## Calculated mean nearest-neighbour distance, ionisation energy and minimum direct gap for films that contain silicon

Each row of the table is one of 6 films that contain silicon, and the columns give the mean nearest-neighbour distance, ionisation energy and minimum direct gap. These numbers were not measured but calculated, with RPBE in SIESTA 5.4.2.

| crystal | crystal structure | film | mean nearest-neighbour distance (Å) | ionisation energy (eV) | minimum direct gap (eV) |
|---|---|---|---|---|---|
| SiO2(100) | rutile | 4.2 Å | 1.720 | 8.8 | 4.494 |
| SiGeO4(110) | I4_1md | 8.6 Å | 1.795 | 8.2 | 2.397 |
| Si2Sn3O10(001) | – | 8 Å, Si at the surface | 1.827 | 7.7 | 0.459 |
| ZrSiO4(110) | I4_1/amd | 7.0 Å | 1.748 | 7.5 | 4.098 |
| Si2C(100) | Imm2 | 9.7 Å | 1.964 | 5.2 | 0.735 |
| Si2Pb(11-20) | P3m1 | 4.2 Å | 2.531 | 4.7 | 0.779 |

Comparing any two crystals in the table, the one with the larger mean nearest-neighbour distance will usually have the smaller minimum direct gap. This is a general pattern rather than a rule without exceptions. One exception is given by Si2Pb(11-20) and Si2Sn3O10(001), with values of mean nearest-neighbour distance of 2.531 Å and 1.827 Å and values of minimum direct gap of 0.779 eV and 0.459 eV. Here the crystal with the larger mean nearest-neighbour distance, Si2Pb(11-20), has the larger minimum direct gap. The crystal with the largest minimum direct gap is SiO2(100) (4.494 eV), and the one with the smallest minimum direct gap is Si2Sn3O10(001) (0.459 eV).